Table of effective electron mass, minimum direct gap and effective hole mass for crystals that contain oxygen

The values in the following table are the effective electron mass, minimum direct gap and effective hole mass of 11 crystals that contain oxygen. I obtained them from revPBE calculations carried out in SIESTA 5.4.2. Before these calculations I relaxed the crystal structures with a different method, PBE. Mean atomic masses are taken from the formula of each crystal. They are not calculated results.

\begin{tabular}{lrrrr}
\hline
crystal & electron mass (mₑ) & minimum direct gap (eV) & mean atomic mass (u) & hole mass (mₑ) \\
\hline
ScAlGa2O6 (R3) & 0.369 & 3.950 & 30.7 & 2.1 \\
NaLiNb2O6 (R3) & 1.549 & 3.183 & 31.2 & 2.9 \\
LaScAl2O6 (P-3m1) & 0.420 & 3.898 & 33.4 & 1.7 \\
Sr2CaTi2O7 (I4mm) & 0.613 & 2.200 & 35.3 & 1.4 \\
ZnHgC2O6 (R-3) & 0.759 & 2.868 & 38.6 & 1.9 \\
TiWO5 (Pmn2\_1) & 0.827 & 1.864 & 44.5 & 2.4 \\
LaLuAl2O6 (P-3m1) & 0.395 & 3.689 & 46.4 & 1.9 \\
Ca2Ta2O7 (Fd-3m) & 0.711 & 2.235 & 50.4 & 1.7 \\
Sr2Ta2O7 (Fd-3m) & 0.751 & 1.520 & 59.0 & 1.4 \\
SrSn2PbO6 (I-42m) & 0.439 & 1.625 & 62.8 & 1.6 \\
Ba2Ta2O7 (Fd-3m) & 0.800 & 0.898 & 68.1 & 1.0 \\
\hline
\end{tabular}

Of the crystals listed, ScAlGa2O6 has the largest minimum direct gap, 3.950 eV, and Ba2Ta2O7 the smallest, 0.898 eV. Where one crystal has a higher mean atomic mass than another, its minimum direct gap is usually smaller. Compare LaLuAl2O6 and Sr2CaTi2O7. Although the mean atomic mass of LaLuAl2O6 (46.4 u) is higher than that of Sr2CaTi2O7 (35.3 u), the minimum direct gap of LaLuAl2O6 (3.689 eV) is larger than that of Sr2CaTi2O7 (2.200 eV).